This table gives calculated density of states near the Fermi level and work function of 13 films with (0001) faces. The calculations were done with PBE in GPAW 26.7.0.

| crystal | crystal structure | film | DOS within 0.2 eV of the Fermi level (states/eV per atom) | work function (eV) |
|---|---|---|---|---|
| Ni(0001) | hcp | 14.3 Å | 2.05 | 5.1 |
| Hf5Ga4Sn6(0001) | – | 13 Å, Ga at the surface | 0.55 | 3.7 |
| Ta3Mo2Si10(0001) | – | 11 Å, Mo at the surface | 0.58 | 4.4 |
| TeSe(0001) | – | 8 Å, Se at the surface | 0.47 | 5.0 |
| Cu(0001) | hcp | 19.1 Å | 0.35 | 4.8 |
| Sn3H(0001) | – | 12 Å, H-capped, H at the surface | 0.03 | 4.6 |
| InGe2(0001) | – | 8 Å, Ge at the surface | 0.68 | 4.4 |
| TaNb3Mn2(0001) | – | 11 Å, Ta at the surface | 1.01 | 3.6 |
| Al3Pd2(0001) | P-3m1 | 5.2 Å | 0.37 | 4.5 |
| Pd(0001) | hcp | 18.5 Å | 2.42 | 5.3 |
| Cd2Pb3(0001) | – | 15 Å, Cd at the surface | 0.66 | 4.1 |
| LuY(0001) | – | 11 Å, Y at the surface | 2.25 | 3.3 |
| TaSi2(0001) | – | 11 Å, Ta at the surface | 0.74 | 4.2 |

Pd(0001) has the largest work function in the table (5.3 eV), and LuY(0001) has the smallest work function (3.3 eV). Knowing the work function of a crystal in this table says little about its density of states near the Fermi level.